**Films with (101) faces: calculated mean nearest-neighbour distance and surface energy**

The table lists the mean nearest-neighbour distance and surface energy of 8 films with (101) faces, calculated with MACE-MPA-0 in MACE.

| crystal | crystal structure | film | mean nearest-neighbour distance (Å) | surface energy (J/m²) |
|---|---|---|---|---|
| FeNi(101) | P4/mmm | 6.2 Å | 2.486 | 2.131 |
| Zr2Ni(101) | I4/mcm | 8.0 Å | 2.633 | 1.724 |
| Zr2Rh(101) | I4/mcm | 6.3 Å | 2.723 | 1.660 |
| Th2Al(101) | I4/mcm | 4.5 Å | 3.011 | 1.149 |
| CaFe2As2(101) | I4/mmm | 7.5 Å | 2.467 | 1.069 |
| HfO2(101) | P4_2/nmc | 11.7 Å | 2.074 | 1.006 |
| Sr3Al2O6(101) | I4/mmm | 7.4 Å | 2.034 | 0.838 |
| TlNi2S2(101) | I4/mmm | 7.1 Å | 2.348 | 0.118 |

Crystals with a larger mean nearest-neighbour distance tend to have a higher surface energy as well, though not without exceptions. The tendency does not hold for Th2Al(101) compared with FeNi(101). With mean nearest-neighbour distance values of 3.011 Å and 2.486 Å, their surface energies are 1.149 J/m² and 2.131 J/m², so the surface energy of Th2Al(101) is lower. Although the mean nearest-neighbour distance is almost equal for FeNi(101) and CaFe2As2(101) (2.486 Å against 2.467 Å), the surface energy differs clearly, at 2.131 J/m² and 1.069 J/m². At the ends of the range of the mean nearest-neighbour distance stand Th2Al(101) (3.011 Å) and Sr3Al2O6(101) (2.034 Å).